### Record of mean nearest-neighbour distance and density of states near the Fermi level for crystals that contain gold

Calculated values of mean nearest-neighbour distance and density of states near the Fermi level for 8 crystals that contain gold are given below. All runs used PBEsol in GPAW 26.7.0.

| crystal | mean nearest-neighbour distance (Å) | DOS within 0.2 eV of the Fermi level (states/eV per atom) |
|---|---|---|
| InAuO (Cmme) | 2.1315 | 0.1 |
| Li2AlAuAs2 (R3m) | 2.5045 | 0.1 |
| Au3P (P-3m1) | 2.6091 | 0.3 |
| InCuAuPd (P3m1) | 2.6149 | 0.3 |
| RbAu3IBrCl2 (P4/mmm) | 2.8186 | 0.3 |
| InAu (R-3m) | 2.8239 | 0.4 |
| AgAu4 (C2/m) | 2.8800 | 0.3 |
| In3Au (P6_3/mmc) | 2.9233 | 0.4 |

The table showed a tendency for the density of states near the Fermi level to be higher in crystals whose mean nearest-neighbour distance was larger. Against this tendency, the density of states near the Fermi level of AgAu4 (0.3 states/eV per atom) was lower than that of InAu (0.4 states/eV per atom), even though AgAu4 had the larger mean nearest-neighbour distance (2.8800 Å against 2.8239 Å). At the top of the range for mean nearest-neighbour distance stood In3Au with 2.9233 Å, and at the bottom stood InAuO with 2.1315 Å.